For 6 point defects in crystals that contain tellurium, GPAW calculations at the PBE level give the maximum atomic spin moment and gap between filled and empty levels shown below.

| crystal | crystal structure | defect | max. spin moment of an atom (μB) | gap between filled and empty levels (eV) |
|---|---|---|---|---|
| ZnCdTe2 | R3m | 25% Mn | 4.122 | 0.589 |
| K2Te | Immm | Sb-doped, +1% biaxial strain in the (110) plane, cell of 24 atoms | 0.253 | 0.063 |
| MgTe | wurtzite | Bi-doped, cell of 36 atoms | 0.241 | 0.429 |
| Na2Te | Pnma | As-doped, cell of 24 atoms | 0.235 | 0.000 |
| MoTe2 | – | 12.5% As, sheet | 0.151 | 0.000 |
| Zn2CdTe3 | P3m1 | Zn vacancy (site 2 of 2), cell of 23 atoms | 0.000 | 0.000 |

Crystals with a larger maximum atomic spin moment mostly have a larger gap between filled and empty levels as well. Sb-doped K2Te and Bi-doped MgTe break the pattern. The maximum atomic spin moment of Sb-doped K2Te is larger (0.253 μB against 0.241 μB), but its gap between filled and empty levels is smaller (0.063 eV against 0.429 eV).